Computed mean nearest-neighbour distance and elastic constant C12 for crystals that contain lanthanum

Here you'll find 12 crystals that contain lanthanum. For each, the mean nearest-neighbour distance and elastic constant C12 were calculated with MACE-MPA-0 in MACE 0.3.16.

```
crystal          structure  mean nearest-neighbour distance (Å)  C12 (GPa)
LaLuBiAs               R3m                                3.017         35
LaPtBi        half-Heusler                                3.008         56
LaCeCl6                P-6                                2.933         19
La3YN                Pm-3m                                2.831         36
LaAl7Au3              R-3c                                2.675         81
LaInCu2Te2O2          P4mm                                2.478         41
La2LuScO6             P3m1                                2.236        152
LaSc3O6               P3m1                                2.173        141
KLaV2O6             P4/mmm                                2.104        134
RbLaGe2O6           P4/mmm                                2.090        106
CaLaAlO4              I4mm                                2.061         88
La4ZrSi2O12            R-3                                1.972        133
```

At 3.017 Å, the mean nearest-neighbour distance of LaLuBiAs is the largest mean nearest-neighbour distance here. The smallest mean nearest-neighbour distance is that of La4ZrSi2O12, at 1.972 Å. In most cases, the crystals with a larger mean nearest-neighbour distance show a lower elastic constant C12. Compare La2LuScO6 with CaLaAlO4. Although the mean nearest-neighbour distance of La2LuScO6 is larger (2.236 Å against 2.061 Å), its elastic constant C12 is higher, at 152 GPa against 88 GPa. LaPtBi breaks the pattern too when set against La3YN. Its mean nearest-neighbour distance is larger (3.008 Å compared with 2.831 Å), but the elastic constant C12 of LaPtBi (56 GPa) is higher than that of La3YN (36 GPa).